## Crystals that contain oxygen: volume per atom, elastic constant C11 and elastic constant C13

This table covers 9 crystals that contain oxygen. Their volume per atom, elastic constant C11 and elastic constant C13 were calculated with PBEsol using the unnamed plane-wave code.

```
crystal,volume per atom (Å³),C11 (GPa),C13 (GPa)
GeSnO4 (P-42_1m),10.76,253,152
MgCo3O4 (P4/mmm),9.09,189,138
ScTaO4 (I-4m2),13.05,396,124
LuAl2GaO6 (R3),9.93,363,109
ZrNbSn2O6 (R3m),13.99,209,107
Ba2SrTi3O9 (P-3m1),12.27,341,101
MgBi2O6 (P4_2/mnm),12.82,163,99
ThSeO (P4/nmm),18.60,229,96
Ba2GaSbO6 (P4/mmm),13.17,283,88
```

- Between MgCo3O4, at 9.09 Å³, and ThSeO, at 18.60 Å³, lie all other volumes per atom of the table.
- The elastic constant C13 and the volume per atom mostly move in opposite directions in this table.
- Compared with Ba2SrTi3O9, ScTaO4 has a higher elastic constant C13, 124 GPa against 101 GPa. Even so, its volume per atom of 13.05 Å³ is larger than that of Ba2SrTi3O9, 12.27 Å³.
- In the comparison of ZrNbSn2O6 with MgBi2O6, too, the tendency does not hold. With 107 GPa, ZrNbSn2O6 has the higher elastic constant C13 of the two (MgBi2O6: 99 GPa), yet its volume per atom of 13.99 Å³ is larger than the 12.82 Å³ found for MgBi2O6.
- Similar elastic constant C13 does not imply similar volume per atom: LuAl2GaO6 (109 GPa, 9.93 Å³) and ZrNbSn2O6 (107 GPa, 13.99 Å³) show this.